The table lists the surface energy, electron affinity and minimum direct gap of 12 films that contain phosphorus, as calculated with PBE in CP2K.

| crystal | crystal structure | film | surface energy (J/m²) | electron affinity (eV) | minimum direct gap (eV) |
|---|---|---|---|---|---|
| Al2AsP(11-20) | R3m | 3.9 Å | 0.6 | 3.86 | 2.2 |
| Ga2AsP(11-20) | R3m | 4.0 Å | 0.5 | 3.71 | 1.9 |
| Ga5AsP4(11-20) | R3m | 7.9 Å | 0.7 | 3.98 | 1.7 |
| Al4Bi2SbP(11-20) | P3m1 | 4.3 Å | 0.3 | 3.56 | 1.6 |
| Li4PCl(11-20) | R-3m | 8.4 Å | 0.4 | 2.62 | 1.5 |
| BP(110) | zinc blende | 14.4 Å | 2.0 | 5.15 | 1.4 |
| Li3PSe4(100) | I-42m | 14.9 Å | 0.3 | 4.10 | 1.3 |
| GaIn2As2P(100) | I-4m2 | 4.2 Å | 0.4 | 3.87 | 1.3 |
| GaIn5P6(10-10) | P31m | 12.5 Å | 0.5 | 4.14 | 1.2 |
| GaP(11-20) | R-3m | 3.9 Å | 0.7 | 4.42 | 0.9 |
| LiP5(100) | Pna2_1 | 10.5 Å | 0.7 | 4.08 | 0.7 |
| ZnGeP2(110) | I-42d | 5.8 Å | 0.8 | 5.16 | 0.5 |

Among the crystals listed, the minimum direct gap is largest for Al2AsP(11-20) at 2.2 eV and smallest for ZnGeP2(110) at 0.5 eV. A tendency is seen for the electron affinity to be smaller in crystals whose minimum direct gap is larger.

This does not hold for BP(110) and LiP5(100). The minimum direct gap of BP(110) is larger, 1.4 eV against 0.7 eV, while its electron affinity is larger, 5.15 eV against 4.08 eV. Al2AsP(11-20) is also an exception. Although a larger minimum direct gap is recorded for Al2AsP(11-20) than for Li4PCl(11-20) (2.2 eV vs. 1.5 eV), a larger electron affinity is obtained for it (3.86 eV vs. 2.62 eV). The mean minimum direct gap is 1.8 eV for the 4 crystals that contain arsenic and 1.1 eV for all others in the table.